The minimum direct gap and ionisation energy of 15 films that contain germanium were obtained from LAK calculations performed with VASP and are collected in the table. Prior to these calculations, the structures were relaxed with r2SCAN.

<table>
<tr><th>crystal</th><th>crystal structure</th><th>film</th><th>minimum direct gap (eV)</th><th>ionisation energy (eV)</th></tr>
<tr><td>Mg2Ge(311)</td><td>antifluorite</td><td>17.3 Å</td><td>0.180</td><td>3.8</td></tr>
<tr><td>Ge2BiSbTe5(010)</td><td>Cm</td><td>12.1 Å</td><td>0.732</td><td>4.5</td></tr>
<tr><td>CaGaGeH(11-20)</td><td>P3m1</td><td>6.2 Å</td><td>0.737</td><td>4.2</td></tr>
<tr><td>GeTe(11-20)</td><td>R3m</td><td>6.3 Å</td><td>0.839</td><td>5.0</td></tr>
<tr><td>Ge2SnTe2Se(11-20)</td><td>P3m1</td><td>6.3 Å</td><td>1.013</td><td>5.0</td></tr>
<tr><td>GeSnTeSe(11-20)</td><td>R3m</td><td>6.3 Å</td><td>1.079</td><td>4.8</td></tr>
<tr><td>Ge6TeSe5(010)</td><td>Cm</td><td>5.9 Å</td><td>1.381</td><td>5.2</td></tr>
<tr><td>Ge2SnO6(001)</td><td>C2/c</td><td>7.9 Å</td><td>1.802</td><td>7.5</td></tr>
<tr><td>HfGeO4(010)</td><td>Cmmm</td><td>13.3 Å</td><td>2.193</td><td>7.7</td></tr>
<tr><td>TiGeO4(010)</td><td>Cmmm</td><td>6.5 Å</td><td>2.374</td><td>8.3</td></tr>
<tr><td>MgGeO3(001)</td><td>Pnma</td><td>9.9 Å</td><td>2.721</td><td>7.2</td></tr>
<tr><td>Al4GeO8(001)</td><td>C2/m</td><td>22.8 Å</td><td>2.988</td><td>6.9</td></tr>
<tr><td>GeO2(100)</td><td>rutile</td><td>4.4 Å</td><td>3.594</td><td>9.1</td></tr>
<tr><td>BaGeO3(001)</td><td>P2_12_12_1</td><td>19.3 Å</td><td>4.115</td><td>5.5</td></tr>
<tr><td>ZrGeO4(001)</td><td>I4_1/a</td><td>10.5 Å</td><td>4.725</td><td>7.9</td></tr>
</table>

Where the minimum direct gap is larger, the ionisation energy is mostly higher too. Not every pair fits. For BaGeO3(001) the minimum direct gap is 4.115 eV and the ionisation energy is 5.5 eV. For HfGeO4(010) they are 2.193 eV and 7.7 eV. The ionisation energy of BaGeO3(001) is lower, although its minimum direct gap is larger. Of all entries, ZrGeO4(001) has the largest minimum direct gap and Mg2Ge(311) the smallest, with 4.725 eV and 0.180 eV respectively. For the 8 entries that contain oxygen, the minimum direct gap averages 3.064 eV. The remaining entries average 0.852 eV.